# Lattice parameter a, density of states near the Fermi level and density of selected crystals of space group P-6m2 that contain sulfur

We report the lattice parameter a, density of states near the Fermi level and density of 9 crystals of space group P-6m2 that contain sulfur. All values were obtained from PBE+D3(BJ) calculations performed with VASP 6.6.1.

```
crystal    a (Å)  DOS within 0.2 eV of the Fermi level (states/eV per atom)  density (g/cm³)
SnTeS      3.620                                                        0.4              6.1
TaSbSe2S2  3.488                                                        0.6              6.7
TaBiS4     3.458                                                        0.7              6.7
ZrReS4     3.378                                                        0.6              5.8
VInSe2S2   3.359                                                        0.6              5.4
NbWSe2S2   3.274                                                        0.5              7.2
PtMoS4     3.247                                                        0.5              6.5
TaVS4      3.230                                                        0.6              5.6
ReWS4      3.147                                                        0.6              8.0
```

The highest density in the table, 8.0 g/cm³, belongs to ReWS4, and the lowest, 5.4 g/cm³, to VInSe2S2. Within this table, no clear relation between the lattice parameter a and the density is apparent.

Whether all of these crystals can actually be made is not determined by calculations of this type, and some exist only in theory.